### Crystals that contain boron: transverse speed of sound, Poisson's ratio and bulk modulus

For 18 crystals that contain boron we have calculated the transverse speed of sound, Poisson's ratio and bulk modulus with PET-OMat-S, using UPET 0.3.1, and the results are collected in the following table.

```json
[
  {"crystal": "Pt4B3 (C2/c)", "transverse speed of sound (km/s)": 1.94, "Poisson's ratio": 0.3670, "bulk modulus (GPa)": 203},
  {"crystal": "YInB2N4 (Cm)", "transverse speed of sound (km/s)": 2.81, "Poisson's ratio": 0.3555, "bulk modulus (GPa)": 112},
  {"crystal": "Ca2LiMg2B3N6 (Fmmm)", "transverse speed of sound (km/s)": 3.42, "Poisson's ratio": 0.3506, "bulk modulus (GPa)": 92},
  {"crystal": "CaPtB2O6 (R-3)", "transverse speed of sound (km/s)": 2.99, "Poisson's ratio": 0.3244, "bulk modulus (GPa)": 120},
  {"crystal": "ScVB2O6 (R-3)", "transverse speed of sound (km/s)": 4.68, "Poisson's ratio": 0.2962, "bulk modulus (GPa)": 167},
  {"crystal": "Fe3CoNi4B4 (Amm2)", "transverse speed of sound (km/s)": 3.73, "Poisson's ratio": 0.2959, "bulk modulus (GPa)": 234},
  {"crystal": "FeCo3B2 (Fmm2)", "transverse speed of sound (km/s)": 3.85, "Poisson's ratio": 0.2953, "bulk modulus (GPa)": 251},
  {"crystal": "FeCoB (Amm2)", "transverse speed of sound (km/s)": 3.85, "Poisson's ratio": 0.2873, "bulk modulus (GPa)": 234},
  {"crystal": "MnFe2NiB2 (Fmm2)", "transverse speed of sound (km/s)": 4.03, "Poisson's ratio": 0.2696, "bulk modulus (GPa)": 224},
  {"crystal": "Al3GaB2AsP5 (Cm)", "transverse speed of sound (km/s)": 4.34, "Poisson's ratio": 0.2426, "bulk modulus (GPa)": 94},
  {"crystal": "Fe3B (Cmcm)", "transverse speed of sound (km/s)": 3.70, "Poisson's ratio": 0.2417, "bulk modulus (GPa)": 167},
  {"crystal": "Al3BAs2P2 (Fmm2)", "transverse speed of sound (km/s)": 4.13, "Poisson's ratio": 0.2400, "bulk modulus (GPa)": 87},
  {"crystal": "Al2B2AsP3 (Amm2)", "transverse speed of sound (km/s)": 4.75, "Poisson's ratio": 0.2345, "bulk modulus (GPa)": 106},
  {"crystal": "VFe7B4 (Cmm2)", "transverse speed of sound (km/s)": 4.21, "Poisson's ratio": 0.2318, "bulk modulus (GPa)": 199},
  {"crystal": "AlB3As4 (Amm2)", "transverse speed of sound (km/s)": 4.01, "Poisson's ratio": 0.2120, "bulk modulus (GPa)": 103},
  {"crystal": "Sc3SnB (Pm-3m)", "transverse speed of sound (km/s)": 3.98, "Poisson's ratio": 0.1910, "bulk modulus (GPa)": 88},
  {"crystal": "B4PN3 (Amm2)", "transverse speed of sound (km/s)": 8.29, "Poisson's ratio": 0.1696, "bulk modulus (GPa)": 266},
  {"crystal": "TiB (I4_1/amd)", "transverse speed of sound (km/s)": 6.01, "Poisson's ratio": 0.1693, "bulk modulus (GPa)": 195}
]
```

As a broad tendency, the crystals with the higher transverse speed of sound are those with the lower Poisson's ratio, but the tendency admits exceptions. One departure from the rule is found in ScVB2O6, whose transverse speed of sound of 4.68 km/s is higher than the 3.70 km/s of Fe3B, while its Poisson's ratio of 0.2962 is higher than the 0.2417 of Fe3B. Of all the crystals in the table, Pt4B3 has the highest Poisson's ratio, 0.3670, and TiB the lowest, 0.1693.